For 6 films with (110) faces, the density of states near the Fermi level and work function were calculated with LDA using CP2K 2026.2, and the results are collected in the table. The geometries came from an earlier relaxation with PBE.

| crystal | crystal structure | film | DOS within 0.2 eV of the Fermi level (states/eV per atom) | work function (eV) |
|---|---|---|---|---|
| InN(110) | rock salt | 6.7 Å | 0.20 | 4.942 |
| AlNi(110) | CsCl type | 10.2 Å | 0.51 | 4.878 |
| Zn2CuAg(110) | – | 8 Å, Ag at the surface | 0.37 | 4.777 |
| Ga2Ni3Sb2(110) | C2/m | 10.9 Å | 0.48 | 4.641 |
| TiCo2Sn(110) | Heusler | 6.5 Å | 0.70 | 4.564 |
| LaHg(110) | CsCl type | 16.6 Å | 1.28 | 3.325 |

Crystals with a higher density of states near the Fermi level mostly had a smaller work function. Against this tendency, AlNi(110) had a higher density of states near the Fermi level than Zn2CuAg(110) (0.51 states/eV per atom against 0.37 states/eV per atom) but a work function that was larger (4.878 eV against 4.777 eV). InN(110) gave the largest work function of all the crystals listed (4.942 eV), and LaHg(110) gave the smallest work function (3.325 eV).